# Table of band gaps for crystals that contain oxygen

Here are band gaps for 7 crystals that contain oxygen. The calculations used LDA and were carried out in FLEUR MaX-R8.1. The input structures had been relaxed with PBEsol. The mean atomic mass is not a result of the calculations. It follows from the formula.

```
crystal           structure  band gap (eV)  mean atomic mass (u)
LuOF                   R-3m           4.98                 69.99
Ba2LaNbO6              C2/m           3.09                 60.25
HfSnO4                 Pmmm           1.93                 60.20
Ba2MgWO6              Fm-3m           2.85                 57.88
LaVO3      cubic perovskite           0.00                 47.57
Zn2CuO3              I4/mmm           0.00                 40.38
VMnO4                  Cmmm           0.00                 28.31
```

The mean atomic masses mostly follow the band gaps. A crystal with a larger band gap usually has a higher mean atomic mass. Ba2MgWO6 and HfSnO4 are one exception to this. The band gap of Ba2MgWO6 is larger (2.85 eV against 1.93 eV). Its mean atomic mass is lower (57.88 u against 60.20 u).